Below are the band gaps of 6 crystals of space group Pm that contain nitrogen. They were calculated, not measured. The method was optB88-vdW, and the program was CP2K. Before these calculations, all structures were relaxed with PBEsol. The mean atomic mass was taken from the formula. The calculations do not affect it.

| crystal | band gap (eV) | mean atomic mass (u) |
|---|---|---|
| GaAl3N4 | 3.612 | 26 |
| Al6GaBN8 | 3.891 | 22 |
| Ga2InBN4 | 1.330 | 40 |
| ZrHfSi3GeN8 | 2.321 | 38 |
| HfSi3Ge2N8 | 2.747 | 37 |
| Al3BN4 | 4.056 | 18 |

The order by band gap is the exact reverse of the order by mean atomic mass. Split the table into the 3 crystals that contain aluminium and the others. The mean band gap is 3.853 eV in the first group. It is 2.133 eV in the second. Limitation: the calculations say nothing about whether the crystals can be made. Some exist only on paper.